### Comparing mean nearest-neighbour distance, longitudinal speed of sound, transverse speed of sound and elastic constant C33 across crystals that contain silicon

The table lists 8 crystals that contain silicon together with their mean nearest-neighbour distance, longitudinal speed of sound, transverse speed of sound and elastic constant C33. All values were calculated with MACE-MPA-0 in MACE.

```
crystal     structure  mean nearest-neighbour distance (Å)  longitudinal speed of sound (km/s)  transverse speed of sound (km/s)  C33 (GPa)
Si2GeSn         P-4m2                                2.483                               5.128                             2.675        102
Nb2NiRuSi2       R-3m                                2.471                               5.164                             2.428        204
ZrNbSiN           R3m                                2.345                               5.406                             2.702        116
Ni3PtSi8         R-3m                                2.357                               5.861                             2.483        221
SiO2           P3_121                                1.626                               6.067                             4.133         93
ZrNiSi2        P4/mmm                                2.690                               6.364                             3.166        261
TiSiC2            R3m                                1.927                               8.214                             4.107        230
TaSi7C8           R3m                                1.917                               9.054                             5.177        442
```

- On the whole, a higher longitudinal speed of sound goes with a higher transverse speed of sound in this table. A few crystals may not follow this.
- The tendency does not hold everywhere. Take Nb2NiRuSi2 and Si2GeSn. The longitudinal speed of sound of Nb2NiRuSi2 is 5.164 km/s and that of Si2GeSn is 5.128 km/s, so Nb2NiRuSi2 has the higher longitudinal speed of sound. Even so, the transverse speed of sound of Nb2NiRuSi2 is lower than that of Si2GeSn, 2.428 km/s compared with 2.675 km/s.
- Of the crystals in the table, 3 contain nickel. These have a mean transverse speed of sound of 2.692 km/s. The other crystals have a mean of 3.759 km/s.